I calculated the densities of states near the Fermi level of 14 crystals of two elements with TPSS in VASP, and the table below lists the results. Before these calculations I relaxed the structures with PBEsol. The mean atomic mass is not a result of the calculations. It follows directly from the formula.

```
crystal              DOS within 0.2 eV of the Fermi level (states/eV per atom)  mean atomic mass (u)
CaIr2 (cubic Laves)                                                        0.9                141.51
NaAu2 (cubic Laves)                                                        0.2                138.98
Hf3Ge (Pm-3n)                                                              1.1                152.03
AlRu3 (Immm)                                                               0.9                 82.55
NiGe (Pnma)                                                                0.3                 65.66
W3Mo (P2/m)                                                                0.5                161.87
CaCu5 (P6/mmm)                                                             0.4                 59.63
Ni3Ru (Pmmn)                                                               1.7                 69.29
Au2Bi (cubic Laves)                                                        0.2                200.97
Si7Sn3 (R3m)                                                               0.1                 55.27
V3Ge (Pm-3n)                                                               1.5                 56.36
TaGe2 (Fddd)                                                               0.4                108.74
ZnAu7 (P2/m)                                                               0.3                180.52
HfW2 (cubic Laves)                                                         0.4                182.06
```

In this set the density of states near the Fermi level is lowest for Si7Sn3 (0.1 states/eV per atom) and highest for Ni3Ru (1.7 states/eV per atom). I see no clear relation between the mean atomic mass and the density of states near the Fermi level in this table. I get a mean density of states near the Fermi level of 0.2 states/eV per atom for the 3 crystals that contain gold and 0.7 states/eV per atom for the remaining ones.